Consider the 18 point defects in crystals that contain lithium in the table below, whose outward shift of the neighbours and maximum shift of a host atom have been obtained from SevenNet-0 calculations run in SevenNet 0.13.0.

| crystal | crystal structure | defect | mean outward shift of neighbours (Å) | max. shift of a host atom (Å) |
|---|---|---|---|---|
| Li3Sb | Fm-3m | Li vacancy (next to 8 Li), cell of 31 atoms | -0.13 | 0.128 |
| Li7Mg | P-6m2 | Li vacancy (site 3 of 3), cell of 47 atoms | 0.00 | 0.193 |
| SrLi2HfGe2 | P-62m | Ge-on-Li antisite, cell of 36 atoms | 0.04 | 0.131 |
| Li2ZnPd4Sn | R-3m | Sn-on-Zn antisite, cell of 32 atoms | 0.07 | 0.096 |
| LiCrO2 | C2/m | Li vacancy, cell of 31 atoms | 0.07 | 0.151 |
| Li2TaNbO6 | R3 | Li-on-Nb antisite, cell of 40 atoms | 0.09 | 0.245 |
| LiF | I4/mmm | Li vacancy, −1.6% biaxial strain in the (001) plane, cell of 31 atoms | 0.09 | 0.145 |
| Li2TaSbO6 | R3 | Li vacancy (site 1 of 2), cell of 39 atoms | 0.10 | 0.097 |
| Li2ZnSeO | P4/mmm | Se-on-Zn antisite, cell of 40 atoms | 0.13 | 0.127 |
| Li2S | antifluorite | Li vacancy, cell of 47 atoms | 0.13 | 0.168 |
| RbLiSe | P4/nmm | Li vacancy, cell of 23 atoms | 0.13 | 0.175 |
| Li6ZnCl8 | Fm-3m | Cl vacancy (6-fold site), cell of 29 atoms | 0.19 | 0.209 |
| CaLi4MgSi2 | R3m | Ca-on-Li antisite (next to 3 Li and 3 Si), cell of 32 atoms | 0.19 | 0.282 |
| KLiTa2O6 | R3 | Li-on-Ta antisite (site 1 of 2), cell of 30 atoms | 0.21 | 0.482 |
| Na2Li4CdCl8 | I4/mmm | Cl-on-Li antisite, cell of 30 atoms | 0.23 | 0.730 |
| Li2MnF4 | Cmmm | Mn vacancy, cell of 27 atoms | 0.24 | 0.452 |
| LiInO | Cmmm | In vacancy, −0.8% biaxial strain in the (110) plane, cell of 23 atoms | 0.38 | 0.925 |
| Li2Se3C | P6_3/mcm | Se vacancy, cell of 35 atoms | 0.46 | 1.223 |

The outward shift of the neighbours ranges from -0.13 Å for the Li vacancy in Li3Sb up to 0.46 Å for the Se vacancy in Li2Se3C. If we order the crystals by maximum shift of a host atom, the outward shift of the neighbours mostly increases along the list, so a larger maximum shift of a host atom tends to come with a larger outward shift of the neighbours. The Li vacancy in Li7Mg and the Se-on-Zn antisite in Li2ZnSeO go against this tendency. The Li vacancy in Li7Mg has the larger maximum shift of a host atom (0.193 Å against 0.127 Å), yet its outward shift of the neighbours is smaller: 0.00 Å against 0.13 Å. The same kind of reversal occurs for the Li vacancy in LiCrO2 relative to the Li vacancy in Li2TaSbO6. Here the Li vacancy in LiCrO2 is the crystal with the larger maximum shift of a host atom, 0.151 Å as opposed to 0.097 Å, while its outward shift of the neighbours turns out to be smaller than that of the Li vacancy in Li2TaSbO6 (0.07 Å against 0.10 Å). The crystals the Li vacancy in Li3Sb and the Se-on-Zn antisite in Li2ZnSeO have nearly the same maximum shift of a host atom, 0.128 Å and 0.127 Å, yet their outward shift of the neighbours differs clearly: -0.13 Å against 0.13 Å.